### Films with (010) faces that contain silicon: calculated mean nearest-neighbour distance, density of states near the Fermi level, work function and surface energy

Here are the mean nearest-neighbour distance, density of states near the Fermi level, work function and surface energy I calculated for 17 films with (010) faces that contain silicon, using r2SCAN as implemented in the unnamed plane-wave code.

```
crystal         crystal structure    film  mean nearest-neighbour distance (Å)  DOS within 0.2 eV of the Fermi level (states/eV per atom)  work function (eV)  surface energy (J/m²)
Ni2Pd4Si3(010)               Amm2  15.9 Å                                 2.35                                                       0.25               4.705                    2.0
TaWSi4(010)                  Cmmm  12.0 Å                                 2.55                                                       0.33               4.293                    2.3
Pd2SiGe(010)               Pmc2_1  12.3 Å                                 2.44                                                       0.40               4.306                    1.6
NiPt3Si4(010)              P2_1/m   5.3 Å                                 2.31                                                       0.42               4.755                    1.6
Zr2SiC(010)                Pmc2_1  10.1 Å                                 2.35                                                       0.43               3.850                    2.1
TiNbSi4(010)                 Amm2   7.0 Å                                 2.46                                                       0.45               4.656                    1.9
W2Si3Ge(010)                 Amm2  11.5 Å                                 2.54                                                       0.48               4.269                    2.3
NiPdSiGe(010)              Pmc2_1   5.9 Å                                 2.34                                                       0.49               4.241                    1.7
TiVSi4(010)                  Amm2   8.7 Å                                 2.45                                                       0.53               4.497                    1.9
NiIrSi2(010)               Pmc2_1   6.0 Å                                 2.28                                                       0.56               4.821                    2.9
TiSi(010)                    Cmmm  16.4 Å                                 2.64                                                       0.59               3.548                    1.2
Sc2Pt3Si2(010)               Pbam   4.3 Å                                 2.52                                                       0.59               3.831                    1.9
ZrTiSi2(010)               Pmc2_1  15.4 Å                                 2.52                                                       0.60               3.759                    2.4
HfTiSi4(010)                 Amm2   7.2 Å                                 2.48                                                       0.66               4.594                    2.1
TiTaSi4(010)                 Amm2   3.5 Å                                 2.44                                                       0.73               4.723                    2.1
ZrTiSi4(010)                 Amm2   5.4 Å                                 2.50                                                       0.75               4.432                    2.1
LaSi(010)                    Pnma   5.9 Å                                 2.77                                                       0.96               2.997                    0.9
```

The mean nearest-neighbour distance and the work function broadly run against each other here, so that a larger mean nearest-neighbour distance usually comes with a smaller work function. TiNbSi4(010) and NiPdSiGe(010) go against the trend. With a mean nearest-neighbour distance of 2.46 Å, TiNbSi4(010) lies above NiPdSiGe(010) at 2.34 Å, while its work function is larger, at 4.656 eV against 4.241 eV. HfTiSi4(010) and Zr2SiC(010) go against it too, since HfTiSi4(010) has the larger mean nearest-neighbour distance (2.48 Å against 2.35 Å) and yet its work function is larger than that of Zr2SiC(010) (4.594 eV against 3.850 eV).